**Density, mean nearest-neighbour distance and band gap in a set of crystals that contain selenium**

Below you'll find density, mean nearest-neighbour distance and band gap of 9 crystals that contain selenium, as calculated with r2SCAN-L in VASP 6.6.1. Mean atomic mass in the table comes from the formula, not from the calculations.

\begin{tabular}{lrrrrr}
\hline
crystal & structure & density (g/cm³) & mean nearest-neighbour distance (Å) & band gap (eV) & mean atomic mass (u) \\
\hline
Mg2SeS & R-3m & 3.54 & 2.64 & 2.5 & 39.9 \\
Ca2SeS & R-3m & 3.27 & 2.88 & 2.4 & 47.8 \\
MgSe & R3m & 3.31 & 2.56 & 3.2 & 51.6 \\
Cu3AsSeS3 & R3m & 4.75 & 2.30 & 0.0 & 55.1 \\
SiSe2 & C222\_1 & 3.60 & 2.29 & 2.1 & 62.0 \\
GaSe & P6\_3/mmc & 4.89 & 2.69 & 0.0 & 74.3 \\
GaSe & rock salt & 5.92 & 2.75 & 0.0 & 74.3 \\
Ga2Ag2TeSe3 & C2 & 5.62 & 2.52 & 0.6 & 90.0 \\
CsLaSe2 & R-3m & 4.95 & 3.19 & 2.4 & 107.4 \\
\hline
\end{tabular}

If you take the 3 crystals that contain gallium, their band gap averages 0.2 eV, while the rest come to 2.1 eV. In general, a larger band gap goes with a lower density in this table. Compare Ga2Ag2TeSe3 with Cu3AsSeS3: Ga2Ag2TeSe3 has the larger band gap, 0.6 eV against 0.0 eV, while its density of 5.62 g/cm³ is higher than the 4.75 g/cm³ of Cu3AsSeS3.